## Point defects in crystals that contain tungsten, maximum shift of a host atom and outward shift of the neighbours

Calculated maximum shift of a host atom and outward shift of the neighbours of 7 point defects in crystals that contain tungsten are given below. Method: rev-vdW-DF2. Program: VASP.

| crystal | crystal structure | defect | max. shift of a host atom (Å) | mean outward shift of neighbours (Å) |
|---|---|---|---|---|
| CrWSe4 | P-6m2 | Cr vacancy, cell of 23 atoms | 0.073 | 0.050 |
| TiWMoS6 | P3m1 | Mo-on-Ti antisite, cell of 36 atoms | 0.029 | -0.007 |
| WSeS | Pm | S vacancy (site 1 of 4), cell of 23 atoms | 0.056 | -0.046 |
| WSe2 | P6_3/mmc | W-on-Se antisite, +0.5% biaxial strain in the (0001) plane, cell of 24 atoms | 0.115 | -0.115 |
| NbWTe4 | P-6m2 | Nb-on-Te antisite (next to 3 W), cell of 24 atoms | 0.183 | -0.179 |
| WMoTe2Se2 | P-6m2 | W-on-Te antisite, cell of 24 atoms | 0.211 | -0.204 |
| WTe2 | P6_3/mmc | W-on-Te antisite, +2.4% biaxial strain in the (0001) plane, cell of 24 atoms | 0.303 | -0.293 |

Of the crystals listed, the W-on-Te antisite in WTe2 has the largest maximum shift of a host atom and the Mo-on-Ti antisite in TiWMoS6 the smallest. The table shows a tendency toward a smaller outward shift of the neighbours in crystals with a larger maximum shift of a host atom. One exception: the Cr vacancy in CrWSe4, with maximum shift of a host atom 0.073 Å, has an outward shift of the neighbours of 0.050 Å, while the Mo-on-Ti antisite in TiWMoS6, with maximum shift of a host atom 0.029 Å, has -0.007 Å. So the Cr vacancy in CrWSe4 has the larger maximum shift of a host atom but its outward shift of the neighbours is larger. Of the crystals listed, 3 contain tellurium. Their mean maximum shift of a host atom is 0.232 Å, against 0.068 Å for the others.